Table 1 lists the density of states near the Fermi level, maximum shift of a host atom, outward shift of the neighbours and defect formation energy of 7 point defects in crystals that contain indium. I calculated all values with r2SCAN in the unnamed plane-wave code.

<table>
<tr><th>crystal</th><th>crystal structure</th><th>defect</th><th>DOS within 0.4 eV of the Fermi level (states/eV per atom)</th><th>max. shift of a host atom (Å)</th><th>mean outward shift of neighbours (Å)</th><th>defect formation energy (eV)</th></tr>
<tr><td>Nb15In</td><td>Pm-3m</td><td>In-on-Nb antisite (site 3 of 4), cell of 32 atoms</td><td>1.03</td><td>0.1</td><td>0.077</td><td>0.406</td></tr>
<tr><td>La2InNi2</td><td>P4/mbm</td><td>Ni-on-In antisite, cell of 30 atoms</td><td>0.70</td><td>0.2</td><td>−0.057</td><td>1.605</td></tr>
<tr><td>Y2InTl5</td><td>I4/mmm</td><td>In vacancy, cell of 31 atoms</td><td>0.48</td><td>0.1</td><td>−0.047</td><td>0.721</td></tr>
<tr><td>Ca2In8Ag</td><td>P4/mmm</td><td>In vacancy (site 1 of 3), cell of 32 atoms</td><td>0.40</td><td>0.2</td><td>−0.047</td><td>0.640</td></tr>
<tr><td>In3Cu8Ag</td><td>R3m</td><td>In vacancy (next to 3 Ag, 12 Cu and 1 In), cell of 35 atoms</td><td>0.35</td><td>0.7</td><td>−0.056</td><td>1.685</td></tr>
<tr><td>Hf3InN4</td><td>Pm-3m</td><td>Hf-on-In antisite, cell of 32 atoms</td><td>0.28</td><td>0.1</td><td>0.005</td><td>−4.559</td></tr>
<tr><td>Ga2In2Sb3As</td><td>R3m</td><td>As-on-In antisite (site 2 of 2), cell of 32 atoms</td><td>0.10</td><td>0.0</td><td>−0.005</td><td>1.445</td></tr>
</table>

- Of the crystals in the table, the In-on-Nb antisite in Nb15In has the largest outward shift of the neighbours, 0.077 Å, and the Ni-on-In antisite in La2InNi2 has the smallest, −0.057 Å.
- On the whole, the outward shift of the neighbours falls as the defect formation energy rises: where the defect formation energy is higher, the outward shift of the neighbours is mostly smaller.
- The trend breaks down for the As-on-In antisite in Ga2In2Sb3As relative to the In vacancy in Ca2In8Ag. Its defect formation energy is higher, at 1.445 eV against 0.640 eV, but its outward shift of the neighbours is larger, at −0.005 Å against −0.047 Å.

Defect energies are for neutral defects, with atoms taken from or returned to the pure elements.